Point defects in crystals that contain oxygen: defect formation energy and outward shift of the neighbours

The defect formation energy and outward shift of the neighbours given here for 7 point defects in crystals that contain oxygen are computed values. They come from PET-MAD-S 1.6+D3(BJ) calculations carried out with UPET 0.3.1.

| crystal | crystal structure | defect | defect formation energy (eV) | mean outward shift of neighbours (Å) |
|---|---|---|---|---|
| SnO2 | P4_2/mnm | O vacancy, cell of 23 atoms | 2.42 | −0.114 |
| MgMoH2O5 | P-1 | Mg vacancy, cell of 35 atoms | 9.11 | −0.050 |
| Ga2Si2O7 | C2/m | Si-on-Ga antisite, cell of 33 atoms | −1.24 | −0.233 |
| HfTiO4 | I-4m2 | Ti-on-Hf antisite, −1.6% biaxial strain in the (001) plane, cell of 30 atoms | 1.07 | −0.087 |
| ZrTiPb2O6 | P4mm | Pb vacancy, cell of 29 atoms | 4.68 | 0.288 |
| LuY2ScO6 | R3 | Sc-on-Y antisite (site 1 of 2), cell of 30 atoms | 0.18 | −0.125 |
| InCu7O4 | C2/m | Cu vacancy (site 2 of 4), cell of 23 atoms | 0.35 | −0.019 |

Crystals with a larger outward shift of the neighbours tend to have a higher defect formation energy. The trend is not strict. An example against the trend is the Cu vacancy in InCu7O4. Its outward shift of the neighbours of −0.019 Å exceeds the −0.114 Å of the O vacancy in SnO2. Its defect formation energy of 0.35 eV is nonetheless lower than that of the O vacancy in SnO2, which is 2.42 eV. Of all crystals listed, the Pb vacancy in ZrTiPb2O6 has the largest outward shift of the neighbours (0.288 Å). The Si-on-Ga antisite in Ga2Si2O7 has the smallest outward shift of the neighbours (−0.233 Å).

The defect energies refer to neutral defects. Atoms are taken from or given to the pure elements.